The table lists the gap between filled and empty levels and substitution energy of 8 antimony-doped crystals that contain oxygen, calculated with PBEsol in SIESTA.

\begin{tabular}{lrrrr}
\hline
crystal & crystal structure & defect & gap between filled and empty levels (eV) & substitution energy (eV) \\
\hline
Cd2SnO4 & Pbam & Sb-doped, cell of 28 atoms & 0.000 & 1.16 \\
ZnCdSnO4 & Imma & Sb-doped, cell of 28 atoms & 0.000 & 1.52 \\
SnO2 & – & Sb-doped, sheet, cell of 36 atoms & 0.000 & 1.74 \\
Hf2SiSnO8 & I-4m2 & Sb-doped, cell of 48 atoms & 0.282 & 2.08 \\
HfGeO4 & Cmmm & Sb-doped, −0.8\% biaxial strain in the (010) plane, cell of 24 atoms & 0.000 & 2.29 \\
SiO2 & C2/c & Sb-doped, cell of 24 atoms & 0.440 & 6.56 \\
Si3GeO8 & P-4 & Sb-doped, cell of 24 atoms & 0.373 & 6.68 \\
HfSi2SnO8 & I-4m2 & Sb-doped, cell of 36 atoms & 0.086 & 6.97 \\
\hline
\end{tabular}

The mean gap between filled and empty levels is 0.295 eV among the 4 crystals that contain silicon and 0.000 eV among the others. There is a tendency for the substitution energy to be higher where the gap between filled and empty levels is larger. Sb-doped SiO2 and Sb-doped HfSi2SnO8 run against this tendency. Sb-doped SiO2 has the larger gap between filled and empty levels of the two (0.440 eV against 0.086 eV), yet its substitution energy is lower (6.56 eV against 6.97 eV).